Using the unnamed code at the r2SCAN level, we obtained the band gap and density of 11 crystals of space group Cm, as listed below.

| crystal | band gap (eV) | density (g/cm³) |
|---|---|---|
| Sc3Al2InN6 | 1.593 | 5.07 |
| AlGa3PN3 | 0.425 | 4.89 |
| AlGa3GeSb2Te | 0.590 | 5.07 |
| Al2B3P2N3 | 1.097 | 3.13 |
| GeSn2Te3Se | 0.000 | 6.00 |
| Na3Y3Se5S | 2.338 | 4.20 |
| Zn3Al3SbAs2Se3 | 1.506 | 4.55 |
| La6MgIn | 0.000 | 5.97 |
| ZnCd2TeSe2 | 1.091 | 5.55 |
| Al3Ga3Sb2As4 | 1.067 | 4.65 |
| TaAg3Pt | 0.000 | 13.89 |

Across the table, band gap and density broadly move in opposite directions. Exceptions do occur. ZnCd2TeSe2 has a larger band gap than AlGa3PN3 (1.091 eV against 0.425 eV), yet its density is higher (5.55 g/cm³ against 4.89 g/cm³). The 6 crystals that contain aluminium have a mean density of 4.56 g/cm³, compared with 7.12 g/cm³ for the rest.